Listed here are 10 crystals of space group P6_3/mcm that contain silicon, each with its formation energy and lattice parameter a as calculated in UPET 0.3.1 at the PET-MAD-S 1.6 level.

```
crystal   formation energy (eV/atom)   a (Å)
Ta5Si3                         -0.55  7.4995
Y5Si3B                         -0.65  8.5528
Ti3V2Si3                       -0.81  7.3077
Nb5Si3                         -0.63  7.5694
Ti5Si3                         -0.81  7.4400
Y5Si3Ge                        -0.77  8.7465
Zr5Si3                         -0.88  7.9976
Y5Si3H                         -0.81  8.4577
Y5Si3C                         -0.75  8.4786
Ti3W2Si3                       -0.63  7.3786
```

Knowing the formation energy of a crystal here does not tell you much about its lattice parameter a, since the two are not related in any obvious way. Taken as a group, the 4 crystals that contain yttrium have a mean lattice parameter a of 8.5589 Å, the others one of 7.5321 Å.